This page collects the calculated surface energy, ionisation energy, mean nearest-neighbour distance and electron affinity of 14 films that contain lead, obtained with PBEsol in VASP.

```
crystal            crystal structure    film  surface energy (J/m²)  ionisation energy (eV)  mean nearest-neighbour distance (Å)  electron affinity (eV)
PbO2(001)                     rutile   6.8 Å                    1.2                    6.84                                2.094                     6.7
PbSnS2(010)                     Amm2  10.2 Å                    0.4                    4.82                                2.586                     4.0
SnPb4Se3S2(11-20)               R-3m   6.4 Å                    0.6                    4.14                                2.748                     4.0
HgPbTeS(11-20)                   R3m   7.2 Å                    0.2                    5.04                                2.643                     3.9
HgPbS2(11-20)                    R3m   8.2 Å                    0.2                    5.28                                2.533                     3.9
Sn2PbTe2Se(11-20)               P3m1   4.4 Å                    0.3                    4.64                                2.846                     3.7
PbSe(001)                  rock salt  12.2 Å                    0.2                    4.46                                2.867                     3.6
Sn4PbSe5(100)                 I4/mmm   4.2 Å                    0.2                    4.75                                2.760                     3.6
SnPb2TeSe2(100)                 Immm   4.3 Å                    0.2                    4.12                                2.833                     3.6
Pb2SeS(11-20)                   R-3m   8.5 Å                    0.4                    4.67                                2.761                     3.5
CdPbTeS(11-20)                   R3m   6.3 Å                    0.3                    5.02                                2.661                     3.3
Cd2SnPb2S5(11-20)                R3m   4.0 Å                    0.2                    5.12                                2.562                     3.2
ZrTiPb2O6(010)                  Amm2  12.0 Å                    0.8                    5.49                                2.033                     3.1
PbClF(100)                    P4/nmm   6.1 Å                    0.4                    6.25                                2.581                     3.0
```

Across these crystals, electron affinity and ionisation energy do not follow each other in any clear way. At 6.7 eV, the electron affinity of PbO2(001) is the largest in the table. At 3.0 eV, that of PbClF(100) is the smallest.